### Volume per atom and band gap of crystals that contain rubidium

For 8 crystals that contain rubidium, the volume per atom and band gap given below were obtained from PBEsol calculations performed in Quantum ESPRESSO 7.5.

| crystal | structure | volume per atom (Å³) | band gap (eV) |
|---|---|---|---|
| Rb2Sn2O5 | P4/mmm | 16.146 | 0.00 |
| RbNaS | P4/nmm | 27.195 | 2.35 |
| Rb2WO4 | C2/m | 20.052 | 4.60 |
| RbCuAgBr4 | I-4m2 | 34.012 | 0.00 |
| CsRbSCl6 | P4/nmm | 27.784 | 2.21 |
| RbAuTe | Pmma | 35.366 | 0.74 |
| Rb2O | antifluorite | 24.940 | 1.49 |
| CsRbI2 | P4/mmm | 52.381 | 3.77 |

Sorting the crystals by band gap does not produce any clear ordering in volume per atom.